The table lists the net spin moment per atom, formation energy and mean nearest-neighbour distance of 6 crystals of space group Pa-3, all calculated with PBEsol in VASP 6.6.1.

| crystal | net moment per atom (μB) | formation energy (eV/atom) | mean nearest-neighbour distance (Å) |
|---|---|---|---|
| FeSb2 | 0.48 | 0.1282 | 2.57 |
| MoAs2 | 0.66 | 0.3891 | 2.54 |
| MnSe2 | 0.35 | -0.3640 | 2.40 |
| VS2 | 0.47 | -0.6713 | 2.37 |
| CoSe2 | 0.00 | -0.3774 | 2.37 |
| MnS2 | 0.33 | -0.6075 | 2.25 |

The net spin moment per atom ranged from 0.00 μB for CoSe2 to 0.66 μB for MoAs2. The mean nearest-neighbour distance tended to follow the net spin moment per atom. Crystals whose net spin moment per atom was larger generally showed a larger mean nearest-neighbour distance. MoAs2 and FeSb2 went against this. With a net spin moment per atom of 0.66 μB, MoAs2 exceeded FeSb2, at 0.48 μB, yet the mean nearest-neighbour distance of MoAs2 was 2.54 Å and thus smaller than the 2.57 Å of FeSb2.